### Survey of minimum direct gaps in crystals of two elements

For 15 crystals of two elements, the minimum direct gaps were calculated with LDA in PySCF 2.15.1. The results follow. All structures had been relaxed with PBEsol before these calculations. The column of mean atomic mass derives from composition alone.

```
crystal           mean atomic mass (u)  minimum direct gap (eV)
HgS (P3_221)                    116.33                    0.962
MoSn2 (P6_222)                  111.12                    0.289
CsBr (P6_3/mmc)                 106.41                    4.051
CsBr (CsCl type)                106.41                    4.331
PbCl2 (fluorite)                 92.70                    3.554
CsCl (CsCl type)                 84.18                    5.029
Lu2O3 (P-3m1)                    79.59                    4.003
ZrS2 (P4_2/nmc)                  51.78                    0.749
RuP4 (P-1)                       44.99                    1.313
TeO3 (R-3c)                      43.90                    1.157
SrF2 (fluorite)                  41.87                    6.751
ZrO2 (P4_2/nmc)                  41.07                    4.024
Si3Ge (P3m1)                     39.22                    0.706
TiO2 (P3_221)                    26.62                    3.354
MgO (rock salt)                  20.15                    4.490
```

- Knowing the mean atomic mass of a crystal in this table says little about its minimum direct gap.
- SrF2 and ZrO2 have nearly the same mean atomic mass, 41.87 u and 41.07 u, but clearly different minimum direct gaps, 6.751 eV and 4.024 eV.
- The minimum direct gap ranges from 0.289 eV for MoSn2 to 6.751 eV for SrF2.